**Films that contain oxygen: minimum direct gap, ionisation energy, surface energy and electron affinity**

Using PBE in the unnamed plane-wave code, we calculated the minimum direct gap, ionisation energy, surface energy and electron affinity of 11 films that contain oxygen, and the results are listed below.

```
crystal         crystal structure    film  minimum direct gap (eV)  ionisation energy (eV)  surface energy (J/m²)  electron affinity (eV)
KSbO3(11-20)                  R-3   8.2 Å                     2.19                   6.208                   0.57                     4.0
BaSrO2(11-20)                R-3m   3.8 Å                     1.87                   3.149                   0.58                     1.3
La2O3(0001)                 P-3m1  18.6 Å                     3.98                   5.521                   0.63                     1.6
YTaPb2O6(010)                Amm2   9.3 Å                     2.58                   6.076                   0.68                     3.6
SiO2(110)                  rutile   6.0 Å                     4.11                   8.108                   0.76                     4.0
LaAgSO(100)                P4/nmm  12.3 Å                     1.14                   4.030                   0.77                     2.9
HfSnO4(101)              I4_1/amd   9.7 Å                     1.95                   6.373                   0.90                     4.4
MgZn2O3(11-20)               P3m1   9.8 Å                     1.64                   5.627                   1.01                     4.0
WO3(11-20)                 P6/mmm  12.4 Å                     1.13                   7.011                   1.16                     6.3
GeSnO4(001)                P2_1/c   7.7 Å                     1.23                   7.213                   1.23                     6.0
Sc2O3(0001)                  R-3c   4.8 Å                     2.85                   3.946                   1.38                     1.5
```

The table spans electron affinity values from 1.3 eV for BaSrO2(11-20) up to 6.3 eV for WO3(11-20). Crystals with a higher ionisation energy tend to have a larger electron affinity as well, though there are exceptions. Exceptions exist. For SiO2(110), the ionisation energy is 8.108 eV and the electron affinity 4.0 eV, for HfSnO4(101) they are 6.373 eV and 4.4 eV, so the ionisation energy of SiO2(110) is higher while its electron affinity is smaller.